Change in volume per atom and distance to the site's neighbours of point defects in crystals that contain phosphorus

The table contains 7 point defects in crystals that contain phosphorus together with their change in volume per atom and distance to the site's neighbours, which were calculated with PBEsol in Quantum ESPRESSO.

| crystal | crystal structure | defect | change in volume (%) | mean distance to neighbours (Å) |
|---|---|---|---|---|
| Al2PN | R3m | 25% Si | -3.1 | 1.767 |
| LaP | rock salt | Ba-doped, cell of 32 atoms | 1.4 | 3.112 |
| AlInSbP | P3m1 | Pb-doped, cell of 36 atoms | 2.0 | 2.823 |
| TaNb3As2P2 | Pmm2 | 25% Si | -0.4 | 2.572 |
| LiZnP | half-Heusler | 6.25% Ga | 0.8 | 2.494 |
| Al3Ga3P2N4 | Cm | 25% C | -5.0 | 1.962 |
| AlGa2In3P6 | Cm | Pb-doped, cell of 36 atoms | 2.5 | 2.682 |

Pb-doped AlGa2In3P6 came out with the largest change in volume per atom, 2.5 %, and Al3Ga3P2N4 with 25% C with the smallest change in volume per atom, -5.0 %. I found that a larger change in volume per atom usually went together with a larger distance to the site's neighbours. An exception to this was Pb-doped AlGa2In3P6: its change in volume per atom (2.5 %) was larger than that of Ba-doped LaP (1.4 %), but its distance to the site's neighbours (2.682 Å) was smaller than that of Ba-doped LaP (3.112 Å).